For 10 crystals of space group Cm, the longitudinal speed of sound, shear modulus, Debye temperature and mean nearest-neighbour distance were calculated with PET-OMat-S, using UPET 0.3.1. The results are given in the table below.

```
crystal       longitudinal speed of sound (km/s)  shear modulus (GPa)  elastic Debye temperature (K)  mean nearest-neighbour distance (Å)
Mg2CdHgTe4                                   3.2                 12.0                          156.1                               2.8319
Zn4Al5Au                                     4.0                 17.1                          225.9                               2.6202
In4Ni5Sn                                     3.8                 25.8                          226.9                               2.5796
GaCdCuS3                                     4.7                 26.2                          291.9                               2.3438
Ga4In2As3P3                                  4.8                 36.5                          317.5                               2.4534
Si4Ge3SnPbC3                                 5.0                 33.6                          319.5                               2.0980
CoIr2Ru                                      5.0                127.1                          384.3                               2.6301
ScGa2In3N6                                   6.0                 62.2                          443.8                               2.0446
Si7Ge3C2                                     7.2                 64.9                          548.0                               2.1090
Zr2HfTiN4                                    7.0                134.1                          586.0                               2.2225
```

The longitudinal speed of sound and the mean nearest-neighbour distance mostly move in opposite directions. A crystal with a higher longitudinal speed of sound usually has a smaller mean nearest-neighbour distance. One exception: CoIr2Ru has a higher longitudinal speed of sound than GaCdCuS3 (5.0 km/s against 4.7 km/s), while the mean nearest-neighbour distance of CoIr2Ru is larger (2.6301 Å against 2.3438 Å). At the upper end of the mean nearest-neighbour distance values is Mg2CdHgTe4, with 2.8319 Å. At the lower end is ScGa2In3N6, with 2.0446 Å.

It should be kept in mind that some of these crystals exist only on paper. Calculations like these cannot show whether they can be made.